### Values of maximum atomic spin moment, mean nearest-neighbour distance and work function calculated for films that contain nickel

For 13 films that contain nickel, the maximum atomic spin moment, mean nearest-neighbour distance and work function given below were calculated with PBEsol in Quantum ESPRESSO.

\begin{tabular}{lrrrrr}
\hline
crystal & crystal structure & film & max. spin moment of an atom (μB) & mean nearest-neighbour distance (Å) & work function (eV) \\
\hline
NiCuRu(010) & Imm2 & 5.4 Å & 0.71 & 2.494 & 5.08 \\
Fe2NiPt(110) & Pmmm & 8.5 Å & 2.89 & 2.474 & 5.14 \\
Mn2Ni3Pd3(111) & – & 8 Å, Pd at the surface & 3.38 & 2.468 & 5.20 \\
CoNi2Pd2(110) & I4mm & 5.6 Å & 2.04 & 2.461 & 4.96 \\
FeNi(110) & P4/mmm & 8.7 Å & 2.93 & 2.442 & 4.71 \\
FeNi2(001) & P2/m & 12.1 Å & 2.84 & 2.437 & 5.12 \\
MnNi2Ge(110) & Heusler & 8.1 Å & 3.63 & 2.434 & 4.65 \\
AlCoNiRu(110) & F-43m & 6.1 Å & 1.43 & 2.434 & 4.89 \\
Fe2Co3Ni3(111) & – & 8 Å, Co at the surface & 2.78 & 2.425 & 5.18 \\
BaCoNiAs2(100) & I-4m2 & 4.0 Å & 0.61 & 2.420 & 4.33 \\
NiCu(11-20) & WC type & 4.9 Å & 0.51 & 2.381 & 4.60 \\
CoNiCu(11-20) & P3m1 & 6.2 Å & 1.91 & 2.370 & 4.57 \\
CoNi(11-20) & WC type & 6.1 Å & 1.96 & 2.369 & 4.57 \\
\hline
\end{tabular}

Crystals with a larger mean nearest-neighbour distance tend to have a larger work function as well. Compared with Fe2Co3Ni3(111), CoNi2Pd2(110) has a larger mean nearest-neighbour distance (2.461 Å against 2.425 Å) but a smaller work function (4.96 eV against 5.18 eV), contrary to the trend. NiCuRu(010) and Mn2Ni3Pd3(111) also break the trend: the mean nearest-neighbour distance of NiCuRu(010) is larger, at 2.494 Å compared with 2.468 Å, yet its work function is smaller, at 5.08 eV compared with 5.20 eV.